## Summary of band gap and formation energy for crystals that contain zinc

The table below lists the band gap and formation energy of 11 crystals that contain zinc, calculated at the PBE level with CP2K. Unlike the other columns, the mean atomic mass is fixed by the formula and not calculated.

```
crystal	structure	mean atomic mass (u)	band gap (eV)	formation energy (eV/atom)
Mg2ZnSi3N6	Cm	23.52	1.2	-0.6942
Zn2Al2GaInO8	Cm	35.52	1.8	-2.0187
ScZn3InO6	R3m	41.08	1.3	-1.8769
Zn2Ge2C3	R3m	44.58	0.0	0.8069
MgZn3Cd2O6	Cm	45.10	0.5	-1.4154
Zn2CdO3	Imm2	48.53	0.2	-1.2525
Hf2MnZnO6	R3	57.33	2.3	-2.6934
V4ZnPbC2	P-6m2	62.55	0.0	-0.2503
Zn4Se3S	Pm	66.31	1.2	-0.7197
ZnPtSn2	P-3m1	124.47	0.0	-0.2777
ZnAl3Pt12	P4/mmm	155.46	0.0	-0.5930
```

Broadly, band gap and formation energy move in opposite directions: where the band gap is larger, the formation energy is usually lower. This does not hold for every pair. Mg2ZnSi3N6 has the larger band gap (1.2 eV against 0.2 eV for Zn2CdO3), yet its formation energy is higher: −0.6942 eV/atom against −1.2525 eV/atom.